Films with (11-20) faces compared by surface energy and work function

Here are 6 films with (11-20) faces with their surface energy and work function, all calculated with LDA in SIESTA.

| crystal | crystal structure | film | surface energy (J/m²) | work function (eV) |
|---|---|---|---|---|
| MgTiB4(11-20) | P6/mmm | 7.5 Å | 3.9 | 4.514 |
| ZrTiN2(11-20) | R-3m | 7.7 Å | 3.2 | 2.760 |
| LiIr(11-20) | WC type | 6.6 Å | 2.7 | 3.587 |
| Ti(11-20) | hcp | 7.2 Å | 2.4 | 2.726 |
| AlP(11-20) | NiAs type | 5.4 Å | 1.4 | 5.410 |
| CaSiGe(11-20) | R3m | 7.8 Å | 1.1 | 3.144 |

I see no clear relation between the surface energy and the work function in this table. The surface energy is highest for MgTiB4(11-20), at 3.9 J/m², and lowest for CaSiGe(11-20), at 1.1 J/m². Of the crystals in the table, 3 contain titanium. Their mean surface energy is 3.2 J/m², against 1.7 J/m² for the others.